Table of net spin moment per atom and formation energy for crystals of space group P2/m

Listed are 10 crystals of space group P2/m with their net spin moment per atom and formation energy, as calculated with PBEsol in GPAW 26.7.0. The column for mean atomic mass reflects the formula alone, not the calculations.

```
crystal     mean atomic mass (u)  net moment per atom (μB)  formation energy (eV/atom)
Mn3FeF8                       31                      0.08                      -2.086
FeCoO2                        37                      0.00                      -0.793
MnCoAs4                       69                      0.14                      -0.319
Co5Ni                         59                      1.47                       0.013
CrMoGe2S2                     60                      0.16                      -0.168
HfTi2VSe8                     80                      0.09                      -0.938
MnCoP4                        40                      0.10                      -0.627
Cr2CuS4                       42                      0.72                      -0.577
Fe3CoNiPt3                   109                      1.49                      -0.121
MnCoSb4                      100                      0.31                      -0.118
```

Among these crystals the net spin moment per atom is largest for Fe3CoNiPt3 (1.49 μB) and smallest for FeCoO2 (0.00 μB). Crystals with a larger net spin moment per atom generally have a higher formation energy. Cr2CuS4 departs from this: its net spin moment per atom is larger than that of CrMoGe2S2 (0.72 μB against 0.16 μB), yet its formation energy is lower (-0.577 eV/atom against -0.168 eV/atom).